**Calculated distance to the site's neighbours, change in volume per atom and density of states near the Fermi level of nickel-doped crystals**

This table gathers calculated values of distance to the site's neighbours, change in volume per atom and density of states near the Fermi level for 11 nickel-doped crystals. The calculations used PBEsol and were run in the unnamed code.

| crystal | crystal structure | defect | mean distance to neighbours (Å) | change in volume (%) | DOS within 0.4 eV of the Fermi level (states/eV per atom) |
|---|---|---|---|---|---|
| Sn | diamond | Ni-doped, cell of 32 atoms | 2.437 | −2.66 | 0.28 |
| CuPtAsS2 | Cmc2_1 | Ni-doped, cell of 30 atoms | 2.352 | −1.41 | 0.29 |
| Cu3Ge | P6_3/mmc | Ni-doped, cell of 24 atoms | 2.565 | −0.65 | 0.32 |
| AlPd | CsCl type | Ni-doped, cell of 32 atoms | 2.564 | −0.95 | 0.34 |
| Cu3AsSe4 | I-42m | Ni-doped, cell of 32 atoms | 2.272 | −0.50 | 0.44 |
| PdTe2 | CdI2 type | Ni-doped, cell of 27 atoms | 2.591 | −0.75 | 0.45 |
| FeGe2 | I4/mcm | Ni-doped, cell of 24 atoms | 2.510 | 0.12 | 0.54 |
| Cu3Pt | Cu3Au type | Ni-doped, cell of 32 atoms | 2.537 | −1.17 | 0.56 |
| PaIr3 | P4/mmm | Ni-doped, +2.4% biaxial strain in the (001) plane, cell of 32 atoms | 2.862 | −0.44 | 0.58 |
| FePd3 | Cu3Au type | Ni-doped, cell of 32 atoms | 2.704 | −0.36 | 1.06 |
| AuPt7 | Fm-3m | Ni-doped, cell of 32 atoms | 2.738 | −0.74 | 1.27 |

Ni-doped AuPt7 shows the highest density of states near the Fermi level in the table, at 1.27 states/eV per atom, while Ni-doped Sn shows the lowest, at 0.28 states/eV per atom. The distance to the site's neighbours and the density of states near the Fermi level broadly rise together: where the distance to the site's neighbours is larger, the density of states near the Fermi level is mostly higher. Compare Ni-doped Cu3Ge and Ni-doped FeGe2: the distance to the site's neighbours is larger for Ni-doped Cu3Ge (2.565 Å against 2.510 Å), while the density of states near the Fermi level of Ni-doped Cu3Ge is lower (0.32 states/eV per atom against 0.54 states/eV per atom).